Crystals of space group C2/m that contain carbon and their computed formation energy and mean nearest-neighbour distance

Here is what I got for 10 crystals of space group C2/m that contain carbon. The table lists their formation energy and mean nearest-neighbour distance, all calculated with r2SCAN in GPAW.

| crystal | formation energy (eV/atom) | mean nearest-neighbour distance (Å) |
|---|---|---|
| Cr6C5 | 0.0882 | 1.88 |
| Mo6C5 | -0.0184 | 2.06 |
| WCS | 0.2667 | 2.07 |
| W6C5 | 0.0799 | 2.14 |
| Ta2VMoC4 | -0.4746 | 2.16 |
| Ti4Ta3VC8 | -0.8984 | 2.17 |
| Nb2CN | -0.9506 | 2.18 |
| Ta2MoC3 | -0.4585 | 2.19 |
| Ta6WC7 | -0.5903 | 2.21 |
| Ta3NbC4 | -0.7285 | 2.23 |

Ta3NbC4 has the largest mean nearest-neighbour distance in the table at 2.23 Å, and Cr6C5 has the smallest mean nearest-neighbour distance at 1.88 Å. As a rough trend, the entries with a higher formation energy have a smaller mean nearest-neighbour distance.

I'd point to Ta2MoC3 and Ti4Ta3VC8 as one exception. The formation energy is -0.4585 eV/atom for Ta2MoC3 and -0.8984 eV/atom for Ti4Ta3VC8, while the mean nearest-neighbour distance is 2.19 Å for Ta2MoC3 and 2.17 Å for Ti4Ta3VC8, so the mean nearest-neighbour distance of Ta2MoC3 is larger despite its higher formation energy. Going down the group (Cr6C5 1.88 Å, Mo6C5 2.06 Å, W6C5 2.14 Å), the mean nearest-neighbour distance rises at every step.